**Crystals of three elements: Poisson's ratio, volume per atom and Young's modulus**

Calculations with PET-OMat-S in UPET provided the Poisson's ratio, volume per atom and Young's modulus of 18 crystals of three elements, which are summarized in the table below.

\begin{tabular}{lrrrr}
\hline
crystal & structure & Poisson's ratio & volume per atom (Å³) & Young's modulus (GPa) \\
\hline
TaNbN2 & Pm & 0.258 & 11.69 & 424.16 \\
YSc5N6 & C2/m & 0.195 & 12.09 & 338.17 \\
NbWSi & P-62m & 0.287 & 15.67 & 283.58 \\
Ga4InN5 & Immm & 0.259 & 10.49 & 267.88 \\
CoNiMo6 & Pm-3 & 0.331 & 14.50 & 242.94 \\
YIn2N3 & C2/c & 0.267 & 13.63 & 224.53 \\
TiAl2Co2 & I4/mmm & 0.274 & 13.42 & 181.88 \\
AlCoRu & Cmcm & 0.351 & 13.02 & 163.13 \\
CoPd3Si4 & Pm & 0.327 & 14.18 & 159.66 \\
Fe3Ge2Pb & P6/mmm & 0.265 & 15.85 & 157.24 \\
AlCo2Cu2 & I4/mmm & 0.345 & 11.55 & 146.98 \\
AlCoCu2 & R-3m & 0.348 & 12.39 & 126.29 \\
Ti2CuW & P4/mmm & 0.358 & 15.43 & 121.59 \\
Si2Ge7Sn & Imm2 & 0.211 & 24.25 & 100.10 \\
La2BiSb & R-3m & 0.281 & 36.03 & 62.40 \\
NaAsSe2 & R-3m & 0.252 & 23.70 & 58.94 \\
AlBiS3 & P2\_1/m & 0.259 & 24.04 & 58.66 \\
NbBiSe4 & Cm & 0.319 & 28.98 & 15.53 \\
\hline
\end{tabular}

Comparing the Young's modulus with the Poisson's ratio across the table reveals no consistent pattern. If the table is split into the 3 crystals that contain copper and the remainder, the mean Poisson's ratio is 0.350 in the first group and 0.276 in the second.